Listed are 10 crystals of two elements with their Debye temperature, elastic constant C33 and elastic constant C13, all computed at the PET-MAD-S 1.6 level in UPET 0.3.1.

| crystal | structure | elastic Debye temperature (K) | C33 (GPa) | C13 (GPa) |
|---|---|---|---|---|
| Nb3N2 | R-3m | 405.90 | 329.6 | 205.6 |
| TaAl3 | I4/mmm | 506.35 | 266.0 | 57.4 |
| Ta3W4 | R3 | 278.74 | 302.3 | 137.4 |
| SiGe | wurtzite | 421.43 | 180.1 | 33.4 |
| Ti2N | R-3m | 531.33 | 334.4 | 80.2 |
| Ca2As | I4/mmm | 353.86 | 121.9 | 22.1 |
| NbP | WC type | 547.67 | 345.3 | 119.6 |
| Ga2Pd | I4/mcm | 230.52 | 149.1 | 76.8 |
| Ca2Sb | I4/mmm | 295.05 | 103.5 | 21.0 |
| WSe3 | P4/nmm | 168.03 | 12.8 | 19.0 |

Where the elastic constant C33 is higher, the elastic constant C13 is mostly higher as well. Against this, Ti2N has a higher elastic constant C33 than Ta3W4 (334.4 GPa against 302.3 GPa) but a lower elastic constant C13 (80.2 GPa against 137.4 GPa).